The table below lists the mean nearest-neighbour distance and surface energy of 9 films that contain tin, which we calculate with MACE-MPA-0 in MACE.

```
crystal,crystal structure,film,mean nearest-neighbour distance (Å),surface energy (J/m²)
TiCo2Sn(110),Heusler,6.4 Å,2.5296,1.6
TiSnO4(100),Pmn2_1,9.2 Å,1.9123,1.3
CaZrCu2Sn2(11-20),R3m,9.0 Å,2.6976,1.1
NiCu2Sn(100),Pmmn,4.3 Å,2.5537,0.9
ZrSnTe(100),P4/nmm,6.2 Å,2.9499,0.9
CdSnO3(0001),R-3,20.0 Å,2.1106,0.6
SnSb(100),I-4m2,14.9 Å,3.0152,0.3
K2SnTe3(001),Cmce,13.3 Å,3.0456,0.1
Cs2SnI4Br2(110),Imm2,20.6 Å,3.0614,0.0
```

The surface energy ranges from 0.0 J/m² for Cs2SnI4Br2(110) to 1.6 J/m² for TiCo2Sn(110). Crystals with a larger mean nearest-neighbour distance mostly have a lower surface energy.

The tendency does not hold for CaZrCu2Sn2(11-20) and CdSnO3(0001). With 2.6976 Å against 2.1106 Å, CaZrCu2Sn2(11-20) has the larger mean nearest-neighbour distance, yet its surface energy (1.1 J/m²) is higher than that of CdSnO3(0001) (0.6 J/m²). Compare TiCo2Sn(110) and NiCu2Sn(100): almost equal in mean nearest-neighbour distance (2.5296 Å, 2.5537 Å), they part clearly in surface energy (1.6 J/m², 0.9 J/m²).